The table lists the formation energy and mean nearest-neighbour distance of 9 crystals of space group Pnma that contain boron, calculated with PBEsol in VASP 6.6.1. The formula alone fixes the mean atomic mass, so it is not a result of the calculations.

| crystal | formation energy (eV/atom) | mean atomic mass (u) | mean nearest-neighbour distance (Å) |
|---|---|---|---|
| SrGaBO4 | -2.55 | 33 | 1.67 |
| BaGaBO4 | -2.52 | 40 | 1.68 |
| GaSnBO4 | -2.01 | 38 | 1.65 |
| TiB | -0.89 | 29 | 2.07 |
| MnCoB | -0.36 | 42 | 2.08 |
| Pd3B | -0.29 | 83 | 2.15 |
| FeCo2B | -0.25 | 46 | 2.03 |
| Pt3B | -0.18 | 149 | 2.16 |
| Co2PdB | -0.16 | 59 | 2.07 |

As a tendency, the mean atomic mass is higher where the mean nearest-neighbour distance is larger. TiB breaks this tendency: its mean nearest-neighbour distance is larger than that of BaGaBO4 (2.07 Å against 1.68 Å), yet its mean atomic mass is lower (29 u against 40 u).